# Minimum optical phonon frequency and Poisson's ratio of crystals of two elements

The values in the following table, the minimum optical phonon frequency and Poisson's ratio of 16 crystals of two elements, were obtained from PBEsol calculations in VASP.

```
crystal   structure  min. optical phonon at Γ (cm⁻¹)  Poisson's ratio
FeSi2        P4/mmm                              230            0.228
Ti2O3          R-3c                              212            0.330
AlCu2        I4/mmm                              197            0.360
CuO        P4_2/mmc                              176            0.432
Cu3Pd    Cu3Au type                              154            0.351
TaRe2        I4/mmm                              122            0.310
Ni3Pb    Cu3Au type                              113            0.312
Al5Co          P2/m                              109            0.271
NbW4         I4/mmm                              108            0.296
IrW7           Pm-3                              100            0.300
BeSe       wurtzite                               95            0.227
SiGe3         P-4m2                               82            0.210
ThPb3    Cu3Au type                               71            0.345
K3Sb          Fm-3m                               61            0.281
CaTl3    Cu3Au type                               52            0.323
NaGe3    Cu3Au type                              −64            0.350
```

For these crystals, there is no evident connection between the minimum optical phonon frequency and the Poisson's ratio.

The phonon frequencies are listed in the table, where an imaginary frequency appears as a negative value. A structure with such a value is not stable in this form.